Below are the maximum zone-centre phonon frequency without LO shift, minimum optical phonon frequency and density of 15 crystals that contain gold. Each value was computed with LDA in SIESTA.

```
crystal,structure,"max. phonon at Γ, no LO shift (cm⁻¹)",min. optical phonon at Γ (cm⁻¹),density (g/cm³)
ZnAu2,cubic Laves,303,-74.8,14.33
CuAu2Br2Cl,P3m1,200,-61.4,9.27
LiAu2N,P4/mmm,741,-38.7,10.28
Na2Au2TeSe,P4mm,191,-35.6,8.14
InAu4Bi,R3,216,-27.3,15.50
In3AuP2Te2,P-4m2,308,14.5,6.26
CuAuSn2,Pmma,226,24.5,10.25
NiAu2Sn,P4/mmm,185,35.0,14.89
LiAu8,I4/mmm,347,62.8,17.95
CuAuPd4Sn2,Pmmm,205,63.2,12.34
CdAu3Sn,P3m1,177,63.5,13.73
InAu2Pd,P4/mmm,179,81.5,15.28
Zr2Au,I4/mmm,223,104.4,10.58
InAuPd2,P4/mmm,201,108.8,13.70
LiGaAu,half-Heusler,353,158.8,8.60
```

The table shows no clear relation between maximum zone-centre phonon frequency without LO shift and density. LiAu8 has the highest density in the table (17.95 g/cm³). The lowest density is found for In3AuP2Te2 (6.26 g/cm³). ZnAu2 and In3AuP2Te2 have nearly the same maximum zone-centre phonon frequency without LO shift (303 cm⁻¹ and 308 cm⁻¹) but clearly different densities (14.33 g/cm³ and 6.26 g/cm³). Measured volumes are usually slightly larger than those from LDA, so the calculated densities are slightly high. By convention, the table reports imaginary phonon frequencies as negative numbers. Any such value means that this form of the structure is not stable. A calculated result does not establish that a crystal can be made, and some of the crystals considered here exist only on paper.